Using Quantum ESPRESSO with PBE+D3(BJ), we calculated the formation energy, mean nearest-neighbour distance and elastic constant C33 of 13 crystals that contain sulfur. The table summarizes the values.

```json
[
  {"crystal": "Be3CS", "structure": "P3m1", "formation energy (eV/atom)": -0.13, "mean nearest-neighbour distance (Å)": 1.90, "C33 (GPa)": 66},
  {"crystal": "GeSeS", "structure": "P3m1", "formation energy (eV/atom)": -0.24, "mean nearest-neighbour distance (Å)": 2.48, "C33 (GPa)": 33},
  {"crystal": "HgS", "structure": "P3_221", "formation energy (eV/atom)": -0.24, "mean nearest-neighbour distance (Å)": 2.40, "C33 (GPa)": 48},
  {"crystal": "Sn3Se4S2", "structure": "R3", "formation energy (eV/atom)": -0.41, "mean nearest-neighbour distance (Å)": 2.66, "C33 (GPa)": 32},
  {"crystal": "SnSeS", "structure": "P3m1", "formation energy (eV/atom)": -0.44, "mean nearest-neighbour distance (Å)": 2.64, "C33 (GPa)": 32},
  {"crystal": "SnS2", "structure": "P6_3mc", "formation energy (eV/atom)": -0.53, "mean nearest-neighbour distance (Å)": 2.58, "C33 (GPa)": 31},
  {"crystal": "In2SeS", "structure": "R3m", "formation energy (eV/atom)": -0.53, "mean nearest-neighbour distance (Å)": 2.60, "C33 (GPa)": 35},
  {"crystal": "In4SeS3", "structure": "P3m1", "formation energy (eV/atom)": -0.56, "mean nearest-neighbour distance (Å)": 2.56, "C33 (GPa)": 37},
  {"crystal": "GaInS2", "structure": "P-3m1", "formation energy (eV/atom)": -0.63, "mean nearest-neighbour distance (Å)": 2.44, "C33 (GPa)": 40},
  {"crystal": "GaInS2", "structure": "P-6m2", "formation energy (eV/atom)": -0.64, "mean nearest-neighbour distance (Å)": 2.44, "C33 (GPa)": 36},
  {"crystal": "AlGaSeS", "structure": "P3m1", "formation energy (eV/atom)": -0.71, "mean nearest-neighbour distance (Å)": 2.40, "C33 (GPa)": 39},
  {"crystal": "Al2SeS", "structure": "R3m", "formation energy (eV/atom)": -0.78, "mean nearest-neighbour distance (Å)": 2.38, "C33 (GPa)": 36},
  {"crystal": "Al4SeS3", "structure": "P3m1", "formation energy (eV/atom)": -0.85, "mean nearest-neighbour distance (Å)": 2.35, "C33 (GPa)": 39}
]
```

The elastic constant C33 ranges from 31 GPa for SnS2 to 66 GPa for Be3CS. In most cases, a higher elastic constant C33 goes together with a smaller mean nearest-neighbour distance. One exception: GaInS2 (P-3m1) has a higher elastic constant C33 than Al2SeS (40 GPa against 36 GPa), while the mean nearest-neighbour distance of GaInS2 (P-3m1) is larger (2.44 Å against 2.38 Å). Averaged over the 3 crystals that contain tin, the elastic constant C33 is 32 GPa, compared with 41 GPa for the rest.